**Computed net spin moment per atom, degree of spin polarisation near the Fermi level and mean nearest-neighbour distance of crystals that contain cobalt**

For each of 13 crystals that contain cobalt, the net spin moment per atom, degree of spin polarisation near the Fermi level and mean nearest-neighbour distance were calculated with PBE in VASP and entered in the table below.

```
crystal	structure	net moment per atom (μB)	degree of spin polarisation (%)	mean nearest-neighbour distance (Å)
TaCo	CsCl type	0.9	15	2.6659
CoPd	Fd-3m	1.1	73	2.6633
Co2PdPt	I4/mmm	1.1	71	2.6576
Mn2CoSn	F-43m	1.9	58	2.6541
CoCuPt2	P-6m2	0.6	62	2.6507
Zn2CoMo	P4/mmm	0.4	53	2.6115
AlCoNiPt	Pmmm	0.5	69	2.5936
Ti2Co2SiGe	P-6m2	0.4	51	2.4903
FeCo9	Amm2	1.7	67	2.4784
MnGaCo2	Heusler	1.0	68	2.4750
MnFe2Co	C2/m	2.1	35	2.4459
CoNiSi	half-Heusler	0.4	63	2.3216
La2MnCoO6	R-3	0.6	96	2.0395
```

Ordering the crystals by net spin moment per atom does not bring the mean nearest-neighbour distance into any recognisable order. Of the crystals in the table, TaCo has the largest mean nearest-neighbour distance, at 2.6659 Å, and La2MnCoO6 the smallest, at 2.0395 Å.